For 6 crystals that contain arsenic, the band gap and bulk modulus were calculated at the PBEsol level using GPAW. The results are collected in the following table.

```
crystal,band gap (eV),bulk modulus (GPa)
TaAs (NiAs type),0.000,187.6
Ca3Ag3AsP2 (P-62m),0.000,76.5
LaAs (rock salt),0.000,71.6
Al3GaSb3As (R3m),0.318,56.6
CaLiAs (P-6m2),0.202,44.8
Li6SbAs (P4/mmm),0.803,37.1
```

As a rule, though not without exception, a crystal with a larger band gap has a lower bulk modulus. The trend does not hold for every pair. Al3GaSb3As has the larger band gap (0.318 eV against 0.202 eV), yet its bulk modulus is higher than that of CaLiAs (56.6 GPa against 44.8 GPa).